Here we compare minimum direct gaps for 16 crystals that contain aluminium. The values come from calculations with WC, run in FLEUR. Each crystal structure was first relaxed with HSE06, then used in these calculations. The formula fixes the mean atomic mass. It is not an output of the calculations.

| crystal | minimum direct gap (eV) | mean atomic mass (u) |
|---|---|---|
| Al2CuAsTe2 (I-4m2) | 0.79 | 75 |
| ScAlIn2N4 (Cmmm) | 1.04 | 45 |
| AlAgSe2 (I-42d) | 1.09 | 73 |
| Al2CdTe4 (P-42m) | 1.42 | 97 |
| Mg2NbAlO6 (Fm-3m) | 1.78 | 26 |
| AlAgS2 (I-42d) | 1.83 | 50 |
| AlCuO2 (P6_3/mmc) | 2.50 | 31 |
| NbAlPb2O6 (Fm-3m) | 2.62 | 63 |
| LuAl2BiO6 (P4/mmm) | 3.12 | 53 |
| LuYAl2O6 (P4/mmm) | 3.19 | 41 |
| LaLuAl2O6 (P4/mmm) | 3.39 | 46 |
| AlBN2 (R3m) | 3.92 | 16 |
| LaAlO3 (R-3c) | 3.96 | 43 |
| ScAlO3 (R-3c) | 3.99 | 24 |
| AlN (wurtzite) | 4.18 | 20 |
| AlN (rock salt) | 5.82 | 20 |

Of all the crystals here, AlN (rock salt) has the largest minimum direct gap. Its value is 5.82 eV. The smallest minimum direct gap is that of Al2CuAsTe2, 0.79 eV. Crystals with a larger minimum direct gap mostly have a lower mean atomic mass. The trend is not strict. Not every crystal fits. LaLuAl2O6 has a larger minimum direct gap than Mg2NbAlO6 (3.39 eV against 1.78 eV), but a higher mean atomic mass (46 u against 26 u). The 4 crystals that contain nitrogen have a mean minimum direct gap of 3.74 eV. The others average 2.47 eV.